# Computed values of minimum optical phonon frequency and band gap for crystals of space group R-3m

The following values of minimum optical phonon frequency and band gap were obtained from PBE+D4 calculations in VASP for 6 crystals of space group R-3m.

| crystal | min. optical phonon at Γ (cm⁻¹) | band gap (eV) |
|---|---|---|
| Sb2Te3 | 52.15 | 0.0 |
| Bi2Se3 | 43.50 | 0.1 |
| AgHF2 | 107.66 | 1.6 |
| MgI2 | 64.47 | 3.2 |
| NaHF2 | 153.01 | 6.9 |
| Bi2Te3 | 42.32 | 0.3 |

As a general tendency, the band gap is larger where the minimum optical phonon frequency is higher. The tendency does not hold for every pair. For Sb2Te3, the minimum optical phonon frequency is higher than for Bi2Te3 (52.15 cm⁻¹ and 42.32 cm⁻¹), but the band gap is smaller (0.0 eV and 0.3 eV). Among these crystals, the band gap of NaHF2 is the largest, at 6.9 eV. That of Sb2Te3 is the smallest, at 0.0 eV.